For 8 crystals that contain cerium, the density of states near the Fermi level, net spin moment per atom and degree of spin polarisation near the Fermi level were computed with PBEsol in FLEUR MaX-R8.1, and the results appear in the table. Unlike the other columns, the mean atomic mass required no calculation beyond the formula.

| crystal | DOS within 0.2 eV of the Fermi level (states/eV per atom) | mean atomic mass (u) | net moment per atom (μB) | degree of spin polarisation (%) |
|---|---|---|---|---|
| Ce3Hg (I4/mmm) | 3.404 | 155.24 | 0.295 | 24 |
| Ce3In (Cu3Au type) | 3.298 | 133.80 | 0.518 | 34 |
| Ce3Ga (Cu3Au type) | 3.136 | 122.52 | 0.214 | 15 |
| CeSi (Pnma) | 3.101 | 84.10 | 0.271 | 47 |
| CeMgPd (P-62m) | 2.636 | 90.28 | 0.252 | 57 |
| Li2Ce (cubic Laves) | 2.558 | 51.33 | 0.599 | 64 |
| CeAlSn (I4_1md) | 2.389 | 95.27 | 0.336 | 83 |
| CeB6 (Pm-3m) | 0.819 | 29.28 | 0.082 | 58 |

The highest density of states near the Fermi level belonged to Ce3Hg (3.404 states/eV per atom), the lowest to CeB6 (0.819 states/eV per atom). Where the degree of spin polarisation near the Fermi level was higher, the density of states near the Fermi level was usually lower. Not every pair followed this tendency. Ce3Hg had the higher degree of spin polarisation near the Fermi level (24 % against 15 % for Ce3Ga), yet its density of states near the Fermi level was higher: 3.404 states/eV per atom against 3.136 states/eV per atom.